Calculated mean nearest-neighbour distance, formation energy and density for crystals that contain carbon

For 17 crystals that contain carbon I computed the mean nearest-neighbour distance, formation energy and density using PBE as implemented in GPAW 26.7.0. The values are collected below. Unlike the other columns, the mean atomic mass needs no calculation, since the formula fixes it.

| crystal | structure | mean nearest-neighbour distance (Å) | formation energy (eV/atom) | mean atomic mass (u) | density (g/cm³) |
|---|---|---|---|---|---|
| Si5Ge3C4 | Pm | 1.94 | 0.539 | 34 | 4.1 |
| Ti4GeC3 | P-43m | 2.12 | 0.015 | 38 | 4.0 |
| YIrC2 | Amm2 | 1.88 | −0.348 | 76 | 9.3 |
| Si4Ge3SnC2 | Imm2 | 2.11 | 0.304 | 47 | 4.4 |
| MoSi2C3 | Imm2 | 1.92 | 0.239 | 31 | 4.6 |
| Ge3SnPb3C | Cm | 2.46 | 0.509 | 121 | 7.1 |
| Si2Ge3Sn2C | Cm | 2.30 | 0.402 | 65 | 4.9 |
| Si6GeSn2C3 | Cm | 2.08 | 0.360 | 43 | 4.0 |
| Si4SnC5 | P3m1 | 1.91 | 0.063 | 29 | 4.2 |
| HfSi4GeC6 | P3m1 | 1.93 | −0.035 | 36 | 5.1 |
| Mo2C | Pbcn | 2.10 | −0.192 | 68 | 9.0 |
| BaCd2SeC | P3m1 | 2.59 | −0.067 | 91 | 6.2 |
| Si4Ge2SnC3 | Imm2 | 2.06 | 0.360 | 41 | 4.4 |
| Si5SnC6 | P3m1 | 1.91 | 0.018 | 28 | 4.0 |
| Si3Ge2C | Imm2 | 2.09 | 0.181 | 40 | 3.8 |
| ZrTaC2 | P4/mmm | 2.28 | −0.810 | 74 | 10.2 |
| SiGe4C3 | P-43m | 2.10 | 0.565 | 44 | 5.0 |

- There is a tendency for the mean atomic mass to be higher in crystals whose mean nearest-neighbour distance is larger, but it does not hold for every pair.
- Ti4GeC3 does not fit this: its mean nearest-neighbour distance is larger than that of YIrC2 (2.12 Å against 1.88 Å), yet its mean atomic mass is lower (38 u against 76 u).
- The mean nearest-neighbour distance ranges from 1.88 Å for YIrC2 to 2.59 Å for BaCd2SeC.